# Crystals with the half-Heusler structure that contain platinum compared by Young's modulus, lattice parameter a and formation energy

Below are the Young's modulus, lattice parameter a and formation energy of 8 crystals with the half-Heusler structure that contain platinum. All values come from PET-OMat-S calculations run in UPET.

```
crystal  Young's modulus (GPa)  a (Å)  formation energy (eV/atom)
ScPtSb                   133.6   6.39                       -1.15
TaTlPt                   142.4   6.32                       -0.06
TaInPt                   149.6   6.26                       -0.38
TaAlPt                   179.9   6.06                       -0.69
TaGaPt                   164.5   6.06                       -0.58
CuAgPt                    60.0   5.89                        0.24
CuPtIr                    75.7   5.74                        0.56
NiCuPt                    11.1   5.62                        0.37
```

The highest Young's modulus in the table belongs to TaAlPt (179.9 GPa), and the lowest to NiCuPt (11.1 GPa). As a rule of thumb for this table, the higher the Young's modulus, the lower the formation energy, although the trend is not strict. One exception is TaInPt compared with ScPtSb: TaInPt has the higher Young's modulus of the two (149.6 GPa against 133.6 GPa), yet its formation energy is higher (-0.38 eV/atom against -1.15 eV/atom). We can follow one group of the periodic table in the series TaAlPt 179.9 GPa, TaGaPt 164.5 GPa, TaInPt 149.6 GPa, TaTlPt 142.4 GPa. With each step down, the Young's modulus drops. On average, the Young's modulus is 48.9 GPa for the 3 crystals that contain copper and 154.0 GPa for all others.